**Computed band gap, volume per atom and maximum atomic spin moment of crystals that contain lithium**

The table lists band gap, volume per atom and maximum atomic spin moment for 9 crystals that contain lithium, calculated at the PBEsol level with VASP. Unlike the other columns, the mean atomic mass follows directly from the formula.

| crystal | band gap (eV) | volume per atom (Å³) | max. spin moment of an atom (μB) | mean atomic mass (u) |
|---|---|---|---|---|
| CsLiMn3O6 (C2) | 1.07 | 12.814 | 3.42 | 36.42 |
| Li3TiAl2O6 (C2/m) | 0.00 | 8.496 | 0.84 | 18.22 |
| Li3Co2NiO6 (C2/m) | 0.00 | 8.037 | 0.82 | 24.45 |
| LiMnF3 (P2_13) | 1.80 | 11.315 | 4.56 | 23.77 |
| NaLiFe2F6 (Amm2) | 0.00 | 10.667 | 3.64 | 25.56 |
| LiMnSnO4 (Pmc2_1) | 0.24 | 11.167 | 3.62 | 34.94 |
| Li2V3MnO8 (R3m) | 0.18 | 9.877 | 4.08 | 24.97 |
| LiV2O4 (spinel) | 0.00 | 9.687 | 1.17 | 24.69 |
| LiReBiSb (I4/mmm) | 0.00 | 21.349 | 0.15 | 130.97 |

In general, the volume per atom is larger where the mean atomic mass is higher. The tendency does not hold for Li2V3MnO8 and LiMnF3. With a higher mean atomic mass (24.97 u against 23.77 u), Li2V3MnO8 still has a smaller volume per atom (9.877 Å³ against 11.315 Å³).

Averaged over the 6 crystals that contain oxygen, the volume per atom is 10.013 Å³, compared with 14.444 Å³ for the rest. The volumes per atom span 8.037 Å³ (Li3Co2NiO6) to 21.349 Å³ (LiReBiSb).